I ran 10 crystals of space group Pm through UPET at the PET-OMAD-S level. The table gives their minimum optical phonon frequency, bulk modulus, maximum zone-centre phonon frequency without LO shift and transverse speed of sound.

| crystal | min. optical phonon at Γ (cm⁻¹) | bulk modulus (GPa) | max. phonon at Γ, no LO shift (cm⁻¹) | transverse speed of sound (km/s) |
|---|---|---|---|---|
| TaNbTe5 | 18.23 | 53 | 227.7 | 1.8 |
| AlGa4In3Sb8 | 24.88 | 45 | 306.7 | 2.0 |
| NaLaAl2As2 | 80.00 | 44 | 296.8 | 2.1 |
| Pt8Si5Ge3 | 22.12 | 176 | 389.7 | 2.1 |
| PdPtSiGe | 58.60 | 158 | 378.1 | 2.3 |
| Si3Ge3Sn2 | 32.72 | 62 | 416.0 | 2.6 |
| Al8As7P | 56.30 | 69 | 414.2 | 3.2 |
| HfTi2NbSi8 | 126.62 | 138 | 447.1 | 4.1 |
| Sc2Al3Ga3N8 | 96.33 | 174 | 771.8 | 4.2 |
| Si5PbN8 | 71.82 | 165 | 988.8 | 4.4 |

There is a rough trend. A higher maximum zone-centre phonon frequency without LO shift mostly comes with a higher transverse speed of sound. NaLaAl2As2 and AlGa4In3Sb8 are a counterexample. With 306.7 cm⁻¹ against 296.8 cm⁻¹, AlGa4In3Sb8 has the higher maximum zone-centre phonon frequency without LO shift. But its transverse speed of sound is lower: 2.0 km/s, against 2.1 km/s for NaLaAl2As2. The transverse speed of sound ranges from 1.8 km/s for TaNbTe5 to 4.4 km/s for Si5PbN8.